Distance to the site's neighbours, maximum gap near the Fermi level and change in volume per atom of cadmium-doped crystals that contain sulfur from calculation

The table lists 7 cadmium-doped crystals that contain sulfur with their distance to the site's neighbours, maximum gap near the Fermi level and change in volume per atom, calculated with r2SCAN+D3(BJ) in the unnamed code.

```
crystal    crystal structure                      defect  mean distance to neighbours (Å)  max. gap near the Fermi level (eV)  change in volume (%)
Zn2In2S5                 R3m  Cd-doped, cell of 36 atoms                             2.50                                0.42                  1.24
CuBS2                  I-42d  Cd-doped, cell of 40 atoms                             2.45                                1.81                  1.86
ZnCu2SiS4             Pmn2_1  Cd-doped, cell of 32 atoms                             2.51                                1.78                  1.65
As2S3                 P2_1/c  Cd-doped, cell of 40 atoms                             2.55                                1.20                 -0.46
GaS                     R-3m  Cd-doped, cell of 28 atoms                             2.53                                1.73                  0.58
ZnS                   P6_3mc  Cd-doped, cell of 48 atoms                             2.48                                2.70                  1.12
ZnGa2S4                P-42m  Cd-doped, cell of 28 atoms                             2.49                                2.53                  2.19
```

The distance to the site's neighbours and the maximum gap near the Fermi level tend to move in opposite directions: a larger distance to the site's neighbours usually means a smaller maximum gap near the Fermi level. Cd-doped GaS and Cd-doped Zn2In2S5 go against this tendency: Cd-doped GaS has the larger distance to the site's neighbours (2.53 Å against 2.50 Å), yet its maximum gap near the Fermi level, 1.73 eV, is larger than that of Cd-doped Zn2In2S5, 0.42 eV. The maximum gap near the Fermi level ranges from 0.42 eV for Cd-doped Zn2In2S5 to 2.70 eV for Cd-doped ZnS.